## Computed electron affinity, ionisation energy and minimum direct gap of films that contain antimony

For 14 films that contain antimony, the electron affinity, ionisation energy and minimum direct gap given below were calculated with PBEsol using VASP.

| crystal | crystal structure | film | electron affinity (eV) | ionisation energy (eV) | minimum direct gap (eV) |
|---|---|---|---|---|---|
| Ga3SbP2(11-20) | P3m1 | 6.0 Å | 4.91 | 5.113 | 0.25 |
| InSb(110) | zinc blende | 18.4 Å | 4.17 | 4.514 | 0.35 |
| RhSbS(001) | P2_13 | 6.0 Å | 4.50 | 4.785 | 0.35 |
| CaAgSb(010) | Pnma | 9.1 Å | 3.34 | 3.716 | 0.38 |
| In3BiSb2(10-10) | – | 12 Å, Bi at the surface | 3.74 | 4.133 | 0.39 |
| Rb3Sb(0001) | P6_3/mmc | 16.7 Å | 1.88 | 2.116 | 0.42 |
| Sr2Zn2SbAsF2(100) | – | 8 Å, Sb at the surface | 2.74 | 3.264 | 0.53 |
| AlGaBSb3(11-20) | P3m1 | 8.3 Å | 4.29 | 4.704 | 0.66 |
| In5SbAs2P2(100) | I-4m2 | 8.6 Å | 4.07 | 4.749 | 0.68 |
| Al3GaSb4(11-20) | R3m | 8.7 Å | 4.19 | 4.802 | 1.08 |
| Al6SbAs3P2(10-10) | P31m | 6.0 Å | 4.54 | 5.376 | 1.09 |
| AlGa2SbP2(11-20) | – | 8 Å, Sb at the surface | 4.20 | 5.038 | 1.16 |
| NaMgSb(001) | P4/nmm | 7.6 Å | 1.90 | 3.189 | 1.33 |
| CsSbO2(001) | C2/c | 9.4 Å | 2.01 | 4.372 | 2.37 |

Of all entries, Al6SbAs3P2(10-10) has the highest ionisation energy (5.376 eV) and Rb3Sb(0001) has the lowest (2.116 eV). The ionisation energy and the electron affinity tend to rise together: a higher ionisation energy usually means a larger electron affinity.

The tendency does not hold for Al3GaSb4(11-20) and AlGaBSb3(11-20). Although Al3GaSb4(11-20) has the higher ionisation energy, 4.802 eV compared with 4.704 eV, its electron affinity of 4.19 eV is smaller than the 4.29 eV of AlGaBSb3(11-20). The 4 crystals that contain phosphorus have a mean ionisation energy of 5.069 eV, the others one of 3.959 eV.